## Results for point defects in crystals that contain aluminium: defect formation energy, density of states near the Fermi level, outward shift of the neighbours and maximum shift of a host atom

For 11 point defects in crystals that contain aluminium, we calculated the defect formation energy, density of states near the Fermi level, outward shift of the neighbours and maximum shift of a host atom with PBE, using VASP. The results are collected in the following table.

| crystal | crystal structure | defect | defect formation energy (eV) | DOS within 0.4 eV of the Fermi level (states/eV per atom) | mean outward shift of neighbours (Å) | max. shift of a host atom (Å) |
|---|---|---|---|---|---|---|
| Zr4Al3 | P6/mmm | Zr-on-Al antisite, cell of 28 atoms | 2.9 | 0.767 | 0.036 | 0.06 |
| Al5CuWMo | Cmmm | Mo-on-W antisite, +1.5% biaxial strain in the (110) plane, cell of 32 atoms | -0.5 | 0.192 | 0.002 | 0.01 |
| LaAlGe | I4_1md | Ge vacancy, cell of 29 atoms | 2.1 | 0.413 | -0.254 | 0.29 |
| LiYAlSi2 | Imm2 | Li vacancy, cell of 34 atoms | 1.6 | 0.485 | -0.006 | 0.08 |
| ZnAl6 | R-3m | Al vacancy (site 1 of 3), cell of 27 atoms | 0.6 | 0.392 | -0.036 | 0.08 |
| Al4CuRh | I422 | Al vacancy, cell of 23 atoms | 1.6 | 0.424 | -0.017 | 0.19 |
| ZrAlB4 | Pmmm | Zr-on-Al antisite, cell of 24 atoms | -2.9 | 0.172 | 0.027 | 0.03 |
| Zn2AlNi3 | P4/mmm | Zn-on-Al antisite, cell of 24 atoms | 0.9 | 0.458 | 0.013 | 0.02 |
| TiAl6W | P4/mmm | Ti vacancy, cell of 31 atoms | 2.7 | 0.404 | -0.019 | 0.12 |
| TiAlC2 | R-3m | Ti vacancy, cell of 27 atoms | 8.0 | 0.513 | 0.055 | 0.11 |
| Sc3AlC | Pm-3m | C vacancy, cell of 39 atoms | 1.8 | 0.373 | 0.048 | 0.05 |

Looking at the defect formation energy column, the values range from -2.9 eV for the Zr-on-Al antisite in ZrAlB4 up to 8.0 eV for the Ti vacancy in TiAlC2. In most cases, the crystal with the higher defect formation energy also has the higher density of states near the Fermi level. The Ti vacancy in TiAl6W and the Li vacancy in LiYAlSi2 go against this tendency. With a defect formation energy of 2.7 eV, the Ti vacancy in TiAl6W is above the Li vacancy in LiYAlSi2 (1.6 eV), while the density of states near the Fermi level of the Ti vacancy in TiAl6W, 0.404 states/eV per atom, is lower than that of the Li vacancy in LiYAlSi2, 0.485 states/eV per atom. These are neutral defects. Their energies are calculated for atoms exchanged with the pure elements.